Outward shift of the neighbours and maximum shift of a host atom of tungsten vacancies

For 13 tungsten vacancies we calculated the outward shift of the neighbours and maximum shift of a host atom with MACE-MPA-0 in MACE, and the results are gathered in the table below.

| crystal | crystal structure | defect | mean outward shift of neighbours (Å) | max. shift of a host atom (Å) |
|---|---|---|---|---|
| Li2WSnO6 | R3 | W vacancy, cell of 39 atoms | 0.223 | 0.41 |
| TiWN2 | Pmm2 | W vacancy, cell of 31 atoms | 0.061 | 0.07 |
| Ta2W2CN | P2/m | W vacancy, cell of 23 atoms | 0.018 | 0.08 |
| TaW | Cmmm | W vacancy, cell of 31 atoms | -0.004 | 0.05 |
| WSi2 | Immm | W vacancy, −0.5% biaxial strain in the (100) plane, cell of 26 atoms | -0.017 | 0.04 |
| WSiGe | Cmmm | W vacancy (next to 4 Ge and 6 Si), cell of 35 atoms | -0.028 | 0.11 |
| WMo | Cmme | W vacancy, −1.6% biaxial strain in the (001) plane, cell of 35 atoms | -0.028 | 0.04 |
| W3MoSi7Ge | Cm | W vacancy (site 1 of 3), cell of 35 atoms | -0.030 | 0.10 |
| W4MoSi10 | Immm | W vacancy (site 1 of 2), cell of 29 atoms | -0.033 | 0.04 |
| WMoSi4 | P2_1/m | W vacancy, cell of 23 atoms | -0.036 | 0.06 |
| W3MoSi8 | P2/m | W vacancy (site 2 of 2), cell of 23 atoms | -0.036 | 0.06 |
| W3MoB8 | P3m1 | W vacancy (site 2 of 3), cell of 47 atoms | -0.039 | 0.08 |
| TiW | CsCl type | W vacancy, cell of 31 atoms | -0.049 | 0.08 |

No clear trend links the maximum shift of a host atom to the outward shift of the neighbours in the data shown here.